For 8 hydrogen interstitials, the gap between filled and empty levels, defect formation energy and maximum shift of a host atom were calculated with r2SCAN. The calculations were done in GPAW. The table shows the results.

```
crystal  crystal structure                            defect  gap between filled and empty levels (eV)  defect formation energy (eV)  max. shift of a host atom (Å)
BaSr3F8              Pm-3m  H interstitial, cell of 25 atoms                                     3.894                         2.295                          0.015
SrCl2             fluorite  H interstitial, cell of 25 atoms                                     3.753                         2.203                          0.010
Li2S          antifluorite  H interstitial, cell of 49 atoms                                     1.760                         2.111                          0.026
B2AsP                P-4m2  H interstitial, cell of 33 atoms                                     0.146                         2.364                          0.474
Si5Ge3                Amm2  H interstitial, cell of 33 atoms                                     0.000                         1.633                          0.472
ZrSnS4                Imma  H interstitial, cell of 25 atoms                                     0.000                         0.156                          0.186
Ta2O5                 Pbam  H interstitial, cell of 29 atoms                                     0.000                         1.297                          0.400
GeO2              P4_2/mnm  H interstitial, cell of 25 atoms                                     0.000                         2.309                          0.223
```

In most cases, a larger maximum shift of a host atom goes with a smaller gap between filled and empty levels. One exception can be seen when the H interstitial in B2AsP is compared with the H interstitial in ZrSnS4. The H interstitial in B2AsP has the larger maximum shift of a host atom, 0.474 Å against 0.186 Å. But its gap between filled and empty levels is larger, 0.146 eV against 0.000 eV.

We consider only neutral defects. Each energy assumes that atoms are exchanged with the pure elements.